The table lists the formation energy and Young's modulus of 11 crystals of space group P2/m. All values were calculated with PET-OMat-S in UPET 0.3.1.

| crystal | formation energy (eV/atom) | Young's modulus (GPa) |
|---|---|---|
| Hf5TiN6 | -1.80 | 353.2 |
| Hf2TiCrN4 | -1.43 | 336.3 |
| TiNbN2 | -1.36 | 312.0 |
| YScGa2N4 | -0.88 | 151.7 |
| Co2NiPtSi8 | -0.43 | 120.7 |
| FeSeS | -0.40 | 239.7 |
| AlCu2Ag | -0.04 | 88.6 |
| MnFe2CoPd2 | -0.02 | 151.7 |
| FeCo2Ni | -0.01 | 215.3 |
| CrMoSb4 | 0.16 | 85.1 |
| CrMoTe2C2 | 0.74 | 150.3 |

Crystals with a higher formation energy mostly have a lower Young's modulus. An exception is FeCo2Ni. Its formation energy of -0.01 eV/atom is higher than the -0.43 eV/atom of Co2NiPtSi8. Its Young's modulus of 215.3 GPa is higher than the 120.7 GPa of Co2NiPtSi8. Crystals that contain titanium number 3. On average their formation energy is -1.53 eV/atom, against -0.11 eV/atom for the others. Of all crystals here, CrMoTe2C2 has the highest formation energy, with 0.74 eV/atom. At the other end is Hf5TiN6, with -1.80 eV/atom.